The density, lattice parameter a and formation energy reported here for 15 crystals with the rock-salt structure that contain selenium are calculated values. They were obtained with UPET 0.3.1, using PET-MAD-S 1.6. Unlike the other columns, the mean atomic mass is not obtained from the calculations but from the formula of each crystal.

```
crystal  density (g/cm³)  a (Å)  formation energy (eV/atom)  mean atomic mass (u)
BaSe                 4.9  6.636                      -2.418                   108
SrSe                 4.5  6.270                      -2.397                    83
CaSe                 3.8  5.944                      -2.325                    60
LaSe                 6.4  6.101                      -2.263                   109
YSe                  5.8  5.761                      -2.030                    84
MgSe                 4.2  5.476                      -1.470                    52
PbSe                 8.0  6.186                      -0.685                   143
CdSe                 6.9  5.681                      -0.660                    96
InSe                 6.4  5.866                      -0.556                    97
ZnSe                 6.4  5.316                      -0.546                    72
SnSe                 6.0  6.030                      -0.419                    99
GeSe                 5.6  5.638                      -0.141                    76
HgSe                 9.7  5.763                      -0.113                   140
CuSe                 7.1  5.107                      -0.092                    71
PtSe                12.4  5.272                      -0.069                   137
```

The formation energy ranges from -2.418 eV/atom for BaSe to -0.069 eV/atom for PtSe. Where the formation energy is higher, the lattice parameter a is mostly smaller. This trend is not followed by SnSe and MgSe. For SnSe, the formation energy is -0.419 eV/atom and the lattice parameter a is 6.030 Å, while for MgSe they are -1.470 eV/atom and 5.476 Å. Thus the formation energy of SnSe is higher, but its lattice parameter a is larger. A further exception is found for PbSe and CaSe: PbSe has the higher formation energy of the two (-0.685 eV/atom against -2.325 eV/atom), yet its lattice parameter a (6.186 Å) is larger than that of CaSe (5.944 Å). Descending the group in the series MgSe -1.470 eV/atom, CaSe -2.325 eV/atom, SrSe -2.397 eV/atom, BaSe -2.418 eV/atom leads to a lower formation energy at every step.